# Reading a table of density, mean nearest-neighbour distance and minimum direct gap for crystals of four elements

We calculated the density, mean nearest-neighbour distance and minimum direct gap of 9 crystals of four elements with r2SCANh, running the calculations in VASP 6.6.1. The table gathers the results. Note the difference in origin: the mean atomic mass follows from the formula, not from the calculations. Keep in mind that such calculations cannot show whether every one of these crystals can be made, and some are known only on paper.

```
crystal             density (g/cm³)  mean nearest-neighbour distance (Å)  mean atomic mass (u)  minimum direct gap (eV)
CdAu2SiTe4 (I-42m)              7.1                                 2.63                130.60                      0.4
In2AgAsSe2 (I-4m2)              5.6                                 2.63                 95.06                      0.6
Li2CdSiTe4 (I-42m)              4.5                                 2.61                 83.10                      2.2
Sc2AgAsSe2 (I-4m2)              4.3                                 2.60                 71.77                      2.4
CdCu2SiTe4 (I-42m)              5.8                                 2.59                 97.25                      1.3
Li2CdSnS4 (I-42m)               3.4                                 2.42                 46.66                      3.1
CdCu2SnS4 (I-42m)               4.8                                 2.36                 60.81                      1.0
HfZnCu2S4 (I-4)                 5.2                                 2.33                 62.40                      2.6
Cu2ZnSnS4 (I-4)                 4.6                                 2.33                 54.93                      1.3
```

- A crystal with a larger mean nearest-neighbour distance will, more often than not, also have a higher mean atomic mass.
- Not every pair follows this rule. Li2CdSnS4 has a larger mean nearest-neighbour distance than HfZnCu2S4 (2.42 Å against 2.33 Å), yet its mean atomic mass is lower: 46.66 u against 62.40 u.
- A second case worth looking at involves Li2CdSiTe4 and CdCu2SiTe4. Here Li2CdSiTe4 has the larger mean nearest-neighbour distance, with 2.61 Å against 2.59 Å for CdCu2SiTe4. Its mean atomic mass, however, is lower, at 83.10 u compared with 97.25 u for CdCu2SiTe4.